### Table of crystals that contain nickel with their volume per atom, Poisson's ratio and transverse speed of sound

I calculated the volume per atom, Poisson's ratio and transverse speed of sound for 10 crystals that contain nickel with SevenNet-0, using SevenNet, and put the results in the table below. Keep in mind that calculations like these don't tell you whether all of these crystals can actually be made. Some of them exist only on paper.

| crystal | volume per atom (Å³) | Poisson's ratio | transverse speed of sound (km/s) |
|---|---|---|---|
| CoNiW2 (Pmmm) | 13.297 | 0.4358 | 1.500 |
| Ni3IrSi4 (Pm) | 12.771 | 0.3874 | 2.337 |
| Fe2Co3Ni6Pt (Pm) | 11.329 | 0.3738 | 2.358 |
| Co2Ni3Cu3 (P4mm) | 11.155 | 0.3714 | 2.353 |
| NiPd (WC type) | 13.380 | 0.3664 | 2.173 |
| Mn2Ni9Pt (Cmmm) | 11.497 | 0.3585 | 2.445 |
| Fe3NiB4 (Pm) | 7.928 | 0.3516 | 3.428 |
| MnFeNi5Pt (Immm) | 11.877 | 0.3496 | 2.317 |
| NiAg (P4/mmm) | 14.197 | 0.3427 | 2.155 |
| Fe2CoNi2Pt3 (Cmmm) | 12.863 | 0.3361 | 2.049 |

- NiAg has the largest volume per atom in the table (14.197 Å³), and Fe3NiB4 has the smallest volume per atom (7.928 Å³).
- Going up in volume per atom, the transverse speed of sound mostly goes down: a larger volume per atom tends to come with a lower transverse speed of sound.
- A case that breaks the pattern is NiPd. Its volume per atom is larger than that of Fe2CoNi2Pt3 (13.380 Å³ vs. 12.863 Å³), and still its transverse speed of sound is higher, 2.173 km/s against 2.049 km/s for Fe2CoNi2Pt3.